This table gives calculated distance to the site's neighbours and change in volume per atom for 14 point defects in crystals that contain germanium. The method is GFN1-xTB, and the calculations were done in tblite.

```
crystal    crystal structure                                                               defect  mean distance to neighbours (Å)  change in volume (%)
Ge                  P6_3/mmc   Si-doped, −2% biaxial strain in the (0001) plane, cell of 36 atoms                            2.459                -0.121
SiGe4                  I-4m2                                           Bi-doped, cell of 50 atoms                            2.691                 0.807
Si4Ge7Sn                P3m1                                           Sb-doped, cell of 36 atoms                            2.672                 1.036
Ge11Sn5                 Pmm2                                           Ga-doped, cell of 32 atoms                            2.554                -0.521
GeSiC2                   R3m                                           In-doped, cell of 28 atoms                            2.246                 1.883
SiGe                    Amm2                    12.5% Al, −1.2% biaxial strain in the (100) plane                            2.467                 1.086
Si3Ge3Sn2               P3m1                                                             12.5% In                            2.669                -0.725
Ge5Sn3                  P3m1                                                             5.56% In                            2.679                -0.476
Ti4GeC3                P-43m                                           Sb-doped, cell of 32 atoms                            2.611                -1.026
Si2Ge13Sn               P3m1                                                             2.56% In                            2.699                -0.066
SiGe2                   C2/m  Sb-doped, +0.5% biaxial strain in the (001) plane, cell of 36 atoms                            2.644                 0.777
Si4Ge5Sn3               P3m1                                                             16.7% Al                            2.553                -0.467
Si4Ge3C                P-43m                                                             6.25% Al                            2.262                 0.722
Si5GeSn2                  Pm                                           Al-doped, cell of 32 atoms                            2.497                -0.007
```

At one end of the change in volume per atom column stands In-doped GeSiC2 with 1.883 %. At the other end stands Sb-doped Ti4GeC3 with -1.026 %. No clear trend links the changes in volume per atom to the distances to the site's neighbours in these data.